For 8 crystals of space group P-43m that contain phosphorus, the density, band gap and lattice parameter a were calculated with SCAN, using GPAW 26.7.0. The results are given in the table below.

| crystal | density (g/cm³) | band gap (eV) | a (Å) |
|---|---|---|---|
| Al3InP4 | 3.08 | 2.05 | 5.568 |
| Al3GaP4 | 2.78 | 1.95 | 5.472 |
| AlGa3P4 | 3.64 | 1.91 | 5.474 |
| Ga3InP4 | 4.29 | 1.57 | 5.575 |
| Li4Zn4AsP3 | 4.01 | 1.32 | 5.742 |
| Li4Zn4As3P | 4.54 | 1.32 | 5.840 |
| AlB3P4 | 2.76 | 1.27 | 4.794 |
| InB3P4 | 3.82 | 0.22 | 4.903 |

Among these crystals, the lattice parameter a of Li4Zn4As3P is the largest, at 5.840 Å. That of AlB3P4 is the smallest, at 4.794 Å. As a general tendency, the lattice parameter a is larger where the density is higher. One exception concerns InB3P4 and Al3InP4. The density is higher for InB3P4 (3.82 g/cm³) than for Al3InP4 (3.08 g/cm³), while the lattice parameter a of InB3P4, at 4.903 Å, is smaller than that of Al3InP4, at 5.568 Å.